# The band gap, density of states near the Fermi level and density of crystals that contain selenium from calculation

I calculated the band gap, density of states near the Fermi level and density of 9 crystals that contain selenium with PBEsol, using VASP, and collect the results in the table below. The mean atomic mass follows from the formula and does not depend on the calculations.

| crystal | structure | band gap (eV) | DOS within 0.2 eV of the Fermi level (states/eV per atom) | density (g/cm³) | mean atomic mass (u) |
|---|---|---|---|---|---|
| AgSe | zinc blende | 0.00 | 0.852 | 6.226 | 93.42 |
| Ti2GaSeS2 | C2 | 0.00 | 0.650 | 5.263 | 51.42 |
| PtSe | NiAs type | 0.00 | 0.552 | 12.426 | 137.03 |
| VAlSe3 | R32 | 0.00 | 0.547 | 5.269 | 62.97 |
| Ni3Se4 | C2/m | 0.00 | 0.543 | 7.309 | 70.28 |
| In4Se3S | Pm-3m | 0.00 | 0.507 | 6.311 | 91.03 |
| Hf5Se4 | I4/m | 0.00 | 0.455 | 10.876 | 134.26 |
| Au4TeSe5 | I4/m | 0.00 | 0.415 | 10.521 | 131.03 |
| InAuSeO | P4mm | 0.00 | 0.362 | 9.359 | 101.69 |

I observe a general tendency for the mean atomic mass to be higher in crystals whose density is higher, with some exceptions. The trend breaks down for Ni3Se4 relative to AgSe. Its density is higher, at 7.309 g/cm³ against 6.226 g/cm³, but its mean atomic mass is lower, at 70.28 u against 93.42 u. The lower density of AgSe compared with Ni3Se4, despite its heavier atoms, follows from its volume per atom: 24.9 Å³ for AgSe against 16.0 Å³ for Ni3Se4. The density ranges from 5.263 g/cm³ for Ti2GaSeS2 to 12.426 g/cm³ for PtSe.